**Density and minimum optical phonon frequency computed for crystals of three elements**

LAMMPS was used to calculate the density and minimum optical phonon frequency of 16 crystals of three elements with EAM, and the results were entered in the table.

```
crystal,structure,density (g/cm³),min. optical phonon at Γ (cm⁻¹)
AlCuPt,half-Heusler,10.3,176.6
FeCo2Pd,P4/mmm,9.4,157.5
Fe2CoNi2,I4/mmm,8.5,123.8
Ti2TaW3,P3m1,13.5,111.0
Co2NiPt3,Cmmm,16.5,101.2
Fe2NiPt,Cmmm,12.9,89.6
AlCoAg,P3m1,7.2,89.3
Fe3Ni2Pd,C2/m,9.0,86.3
Al3CuAg,P3m1,4.9,83.8
Fe2CoPd5,P4/mmm,10.7,82.2
Fe2CoPt,Cmcm,13.1,78.8
CoNi2Pd3,Amm2,10.4,73.5
FeNiPt2,Pmmm,16.5,68.5
Fe3Pd4Pt,Pmmm,12.0,62.8
Co2Ni4Pd,R-3m,9.3,53.7
Fe3Ni5Pt4,Amm2,14.4,47.7
```

The minimum optical phonon frequency ranged from 47.7 cm⁻¹ for Fe3Ni5Pt4 to 176.6 cm⁻¹ for AlCuPt. The density and the minimum optical phonon frequency showed no evident connection among these crystals. Although the density of AlCuPt (10.3 g/cm³) was close to that of CoNi2Pd3 (10.4 g/cm³), the minimum optical phonon frequency differed markedly between them, 176.6 cm⁻¹ against 73.5 cm⁻¹.